## Formation energy and volume per atom for a set of crystals of space group Cmmm

The table lists the formation energy and volume per atom of 9 crystals of space group Cmmm, calculated with TM in VASP 6.6.1. The column for mean atomic mass is derived from the formula rather than from the calculations.

| crystal | mean atomic mass (u) | formation energy (eV/atom) | volume per atom (Å³) |
|---|---|---|---|
| Hg4TeSe3 | 146 | −0.06 | 24.23 |
| Zn2CdCo6Si3 | 57 | −0.38 | 11.34 |
| Sn4TeSe3 | 105 | −0.41 | 27.57 |
| ZrTaCo4Si4 | 62 | −0.76 | 12.77 |
| Hf4CN | 123 | −1.04 | 15.59 |
| Ti4CN | 36 | −1.06 | 12.67 |
| Sc2AlInN4 | 36 | −1.20 | 11.00 |
| YSc2InN4 | 44 | −1.38 | 12.58 |
| ScWO4 | 49 | −2.63 | 11.77 |

There is a tendency for a higher mean atomic mass to go with a higher formation energy. One counterexample is Hf4CN, whose mean atomic mass of 123 u is higher than that of Zn2CdCo6Si3 (57 u), although its formation energy, −1.04 eV/atom, is lower than the −0.38 eV/atom of Zn2CdCo6Si3. The highest formation energy in the table belongs to Hg4TeSe3 (−0.06 eV/atom), the lowest to ScWO4 (−2.63 eV/atom). On average, the formation energy is −1.74 eV/atom for the 3 crystals that contain scandium and −0.62 eV/atom for the rest.